The volume per atom, effective electron mass and band gap given here for 9 crystals that contain oxygen are results of PBEsol calculations run in the unnamed plane-wave code.

| crystal | structure | volume per atom (Å³) | electron mass (mₑ) | band gap (eV) |
|---|---|---|---|---|
| Al2O3 | Pna2_1 | 9.04 | 0.37 | 4.9 |
| Mg3ZnSi2O8 | R-3m | 9.48 | 0.36 | 3.7 |
| ScInO3 | Cm | 12.50 | 0.33 | 2.4 |
| ZrHfPb2O6 | Fm-3m | 14.09 | 0.26 | 2.4 |
| BaSnP2O8 | C2/m | 14.12 | 0.65 | 3.9 |
| BaHf2PbO6 | I4mm | 14.29 | 0.42 | 3.4 |
| LuCuO2 | R-3m | 14.30 | 0.65 | 2.4 |
| Si2SnCO8 | P3m1 | 17.48 | 0.80 | 2.7 |
| GeSn3O8 | P312 | 22.08 | 0.45 | 2.1 |

Of all entries, Si2SnCO8 has the largest effective electron mass (0.80 mₑ) and ZrHfPb2O6 the smallest effective electron mass (0.26 mₑ). In general, the volume per atom is larger where the effective electron mass is larger. Compared with ZrHfPb2O6, Al2O3 goes against the tendency. Its effective electron mass is larger (0.37 mₑ against 0.26 mₑ), but its volume per atom is smaller (9.04 Å³ against 14.09 Å³).